Band gap and effective hole mass for a set of crystals that contain sulfur

This table gives calculated band gap and effective hole mass for 11 crystals that contain sulfur. The method is r2SCAN, and the calculations were done in the unnamed code. The crystal structures were relaxed beforehand with r2SCAN+D3(BJ). No calculation lies behind the mean atomic mass. It follows directly from the formula.

| crystal | structure | band gap (eV) | hole mass (mₑ) | mean atomic mass (u) |
|---|---|---|---|---|
| BiSbTe2S | R3m | 0.355 | 0.326 | 123.6 |
| ZrHf2Te2S4 | C2/m | 0.609 | 0.323 | 92.4 |
| HfSnSe2S2 | P3m1 | 0.939 | 0.346 | 86.5 |
| Hf3SeS5 | R3 | 1.257 | 0.755 | 86.1 |
| Zr2Se3S | Cm | 0.730 | 0.351 | 75.2 |
| ZrSnSe2S2 | P3m1 | 0.872 | 0.353 | 72.0 |
| AlGa2In3Se3S3 | Cm | 1.284 | 0.396 | 70.3 |
| GeSnSe2S2 | P3m1 | 0.322 | 0.484 | 68.9 |
| Sn3SeS5 | R3 | 1.570 | 1.047 | 66.2 |
| TiSnSe2S2 | P3m1 | 0.349 | 0.202 | 64.8 |
| Zr2SeS3 | Cm | 1.019 | 0.727 | 59.6 |

The effective hole mass is largest for Sn3SeS5, at 1.047 mₑ, and smallest for TiSnSe2S2, at 0.202 mₑ. Where the band gap is larger, the effective hole mass is mostly larger too. Compare HfSnSe2S2 with GeSnSe2S2. With 0.939 eV against 0.322 eV, HfSnSe2S2 has the larger band gap. Its effective hole mass, however, is smaller, at 0.346 mₑ against 0.484 mₑ.